# The maximum atomic spin moments of crystals of four elements, as calculated

For 8 crystals of four elements, I calculated the maximum atomic spin moments with revPBE in GPAW, and the results are in the table below. Before these calculations, I relaxed the structures with PBE. The mean atomic mass in the table is not a calculated result. It follows directly from the formula.

```
crystal     structure  mean atomic mass (u)  max. spin moment of an atom (μB)
Mn2NiAuPb2        R3m                129.99                              3.89
MnCo2RuPb2      P-3m1                114.71                              3.38
MnAlInCo         Imma                 63.92                              2.55
LaYCr2O6           R3                 42.78                              2.54
Sr2HfFeO6       Fm-3m                 50.56                              1.69
V2WMoO8            P1                 42.47                              1.66
ZrHf2MoO8          P2                 56.01                              1.61
VCo2NiSi2      Pmc2_1                 47.28                              0.88
```

- Mn2NiAuPb2 has the largest maximum atomic spin moment in the table, at 3.89 μB, and VCo2NiSi2 the smallest, at 0.88 μB.
- On the whole, the maximum atomic spin moment rises with the mean atomic mass in this table.
- Compare ZrHf2MoO8 with LaYCr2O6. The mean atomic mass of ZrHf2MoO8 is higher (56.01 u against 42.78 u), and still its maximum atomic spin moment of 1.61 μB is smaller than that of LaYCr2O6, which is 2.54 μB.